### Calculated distance to the site's neighbours, change in volume per atom, maximum atomic spin moment and density of states near the Fermi level of point defects in crystals that contain iron

For 9 point defects in crystals that contain iron, the table reports the distance to the site's neighbours, change in volume per atom, maximum atomic spin moment and density of states near the Fermi level. All entries come from PBEsol calculations that we run in VASP.

| crystal | crystal structure | defect | mean distance to neighbours (Å) | change in volume (%) | max. spin moment of an atom (μB) | DOS within 0.4 eV of the Fermi level (states/eV per atom) |
|---|---|---|---|---|---|---|
| Fe2As | P4/nmm | Cu-doped, cell of 24 atoms | 2.515 | -0.474 | 2.1 | 0.99 |
| LiFeAs | P4/nmm | 25% Ga | 2.658 | -0.523 | 0.0 | 0.62 |
| FeCo4Ni3 | P3m1 | 25% Ga | 2.512 | 4.017 | 2.0 | 1.13 |
| Li2MnFeO4 | Pmm2 | 25% Mg | 2.056 | 8.447 | 3.7 | 0.41 |
| Fe5Co4Pd | P4/mmm | 12.5% Ru | 2.480 | 1.971 | 2.9 | 0.94 |
| Ba2NbFeO6 | P4/mmm | 4.17% Cl | 2.400 | 4.447 | 3.4 | 0.21 |
| MnFe2Ni5Pt4 | P4mm | 10% Au | 2.655 | 2.392 | 3.5 | 0.94 |
| ZnFe2Co | P4/mmm | 25% Cr | 2.520 | -0.898 | 2.4 | 1.14 |
| AlFe3 | Cu3Au type | 4.17% Pd | 2.598 | 1.221 | 2.3 | 0.75 |

With 8.447 %, Li2MnFeO4 with 25% Mg reaches the largest change in volume per atom of the set. ZnFe2Co with 25% Cr marks the other end with -0.898 %. The change in volume per atom and the distance to the site's neighbours run in opposite directions: where the change in volume per atom is larger, the distance to the site's neighbours is usually smaller. One exception is MnFe2Ni5Pt4 with 10% Au: its change in volume per atom is larger than that of Cu-doped Fe2As (2.392 % against -0.474 %), yet its distance to the site's neighbours is larger (2.655 Å against 2.515 Å).